## Distance to the site's neighbours and change in volume per atom of point defects in crystals that contain tellurium

For each of 12 point defects in crystals that contain tellurium, the table shows the distance to the site's neighbours and change in volume per atom. These figures were computed with r2SCAN+rVV10, using VASP.

| crystal | crystal structure | defect | mean distance to neighbours (Å) | change in volume (%) |
|---|---|---|---|---|
| Mo4Te5Se3 | Pm | 25% Al | 2.678 | 6.5 |
| MoTe2 | P6_3/mmc | As-doped, cell of 24 atoms | 2.731 | 2.0 |
| Mo4Te3Se4S | P3m1 | Ta-doped, cell of 36 atoms | 2.661 | 0.6 |
| Cd3HgTe4 | R3m | Bi-doped, cell of 32 atoms | 2.828 | 0.2 |
| IrTe6I3 | R-3c | Pt-doped, cell of 40 atoms | 2.725 | 0.0 |
| Ga2TeSe | P-6m2 | Bi-doped, cell of 32 atoms | 2.742 | −0.2 |
| NbWTe2S2 | P-6m2 | 12.5% P | 2.456 | −0.5 |
| ScGe2BiTe5 | R3m | 12.5% Al | 2.721 | −1.0 |
| MoTeS | P-6m2 | P-doped, cell of 24 atoms | 2.453 | −1.0 |
| WTe2 | P6_3/mmc | Sb-doped, cell of 24 atoms | 2.735 | −1.3 |
| Sb2Te3 | R-3m | 4.76% Si | 2.712 | −2.6 |
| Ge2Sb2Te5 | P-3m1 | 20% Si | 2.793 | −10.7 |

The change in volume per atom does not follow the distance to the site's neighbours in any consistent way here. The distance to the site's neighbours is largest for Bi-doped Cd3HgTe4, at 2.828 Å, and smallest for P-doped MoTeS, at 2.453 Å. The 3 crystals that contain sulfur have a mean distance to the site's neighbours of 2.523 Å. For the others, the mean is 2.741 Å.